Maximum atomic spin moment and mean nearest-neighbour distance of crystals of two elements

The table lists the maximum atomic spin moment and mean nearest-neighbour distance of 9 crystals of two elements, calculated with SCAN+rVV10 in VASP 6.6.1. The mean atomic mass requires no calculation, since it is fixed by the chemical formula.

```
crystal   structure  max. spin moment of an atom (μB)  mean nearest-neighbour distance (Å)  mean atomic mass (u)
NiO            R-3m                               1.6                                 2.08                  37.3
NiO       rock salt                               1.7                                 2.08                  37.3
MoO2       P4_2/mnm                               1.9                                 1.99                  42.6
CoCl2          R-3m                               2.6                                 2.43                  43.3
FeNi         P4/mmm                               2.9                                 2.49                  57.3
MnCu3    Cu3Au type                               4.0                                 2.58                  61.4
VTe2      CdI2 type                               1.7                                 2.70                 102.0
CrTe2     CdI2 type                               3.1                                 2.69                 102.4
MnAu3    Cu3Au type                               4.3                                 2.86                 161.5
```

Crystals with a higher mean atomic mass tend to have a larger maximum atomic spin moment. VTe2 and CoCl2 depart from this tendency. VTe2 has the higher mean atomic mass (102.0 u against 43.3 u), yet its maximum atomic spin moment (1.7 μB) is smaller than that of CoCl2 (2.6 μB).